Table of formation energy and band gap: crystals of space group Cm that contain oxygen

Calculated with PBE in VASP 6.6.1, the formation energy and band gap of 12 crystals of space group Cm that contain oxygen are collected in the table below.

| crystal | formation energy (eV/atom) | band gap (eV) |
|---|---|---|
| La2SiGeO7 | −2.8879 | 4.29 |
| ScGaO3 | −2.6072 | 2.74 |
| NaZrTiBiO6 | −2.4725 | 3.13 |
| TaV2MoO8 | −2.3289 | 0.00 |
| HfW2SnO10 | −2.2314 | 0.71 |
| CaZnCd2O4 | −1.5662 | 0.72 |
| In2Cd3SiO8 | −1.5095 | 0.40 |
| Zn5CoO6 | −1.2987 | 0.00 |
| Zn4CdSnO6 | −1.2447 | 0.27 |
| CdSn2O3 | −1.1862 | 0.90 |
| ZnCoO2 | −1.0442 | 0.00 |
| MnCoSO | −0.7469 | 0.00 |

Where the formation energy is higher, the band gap is usually smaller. CdSn2O3 and TaV2MoO8 run against this tendency: CdSn2O3 has the higher formation energy (−1.1862 eV/atom against −2.3289 eV/atom), yet its band gap is larger, 0.90 eV against 0.00 eV. At −0.7469 eV/atom, the formation energy of MnCoSO is the highest in the set, and at −2.8879 eV/atom, that of La2SiGeO7 is the lowest. Of the crystals listed, 3 contain cobalt. Their mean formation energy is −1.0299 eV/atom, while that of the others is −2.0038 eV/atom.